The table below lists lattice parameter a and transverse speed of sound for 16 crystals of space group P-4m2, calculated with PBE+D3(BJ) in CP2K.

| crystal | a (Å) | transverse speed of sound (km/s) |
|---|---|---|
| Cd6SeS5 | 4.188 | 1.8 |
| AlBAs2 | 3.654 | 3.9 |
| GeSn2C | 3.952 | 2.6 |
| InAlN2 | 3.307 | 3.8 |
| Al2SbAs | 4.181 | 2.9 |
| CdHgTeS | 4.422 | 1.2 |
| GaAlN2 | 3.150 | 4.9 |
| AlInB2Sb4 | 4.038 | 2.5 |
| Cd2TeSe | 4.492 | 1.5 |
| B2PN | 2.887 | 8.3 |
| Al4As3P | 3.973 | 3.6 |
| InAlSb2 | 4.495 | 2.2 |
| Al2PN | 3.472 | 4.8 |
| In2PN | 3.872 | 2.5 |
| AlInP2 | 4.009 | 3.2 |
| InBAs2 | 3.751 | 2.7 |

A larger lattice parameter a mostly goes together with a lower transverse speed of sound in this table. An exception is found in Al2SbAs and In2PN: the lattice parameter a of Al2SbAs is larger (4.181 Å against 3.872 Å), but its transverse speed of sound of 2.9 km/s is higher than the 2.5 km/s of In2PN. Likewise, Al4As3P has the larger lattice parameter a when compared with InBAs2, with 3.973 Å against 3.751 Å. Its transverse speed of sound is nevertheless higher: 3.6 km/s for Al4As3P and 2.7 km/s for InBAs2. Of the crystals listed, 5 contain nitrogen. Their mean transverse speed of sound is 4.9 km/s, while that of the others is 2.6 km/s.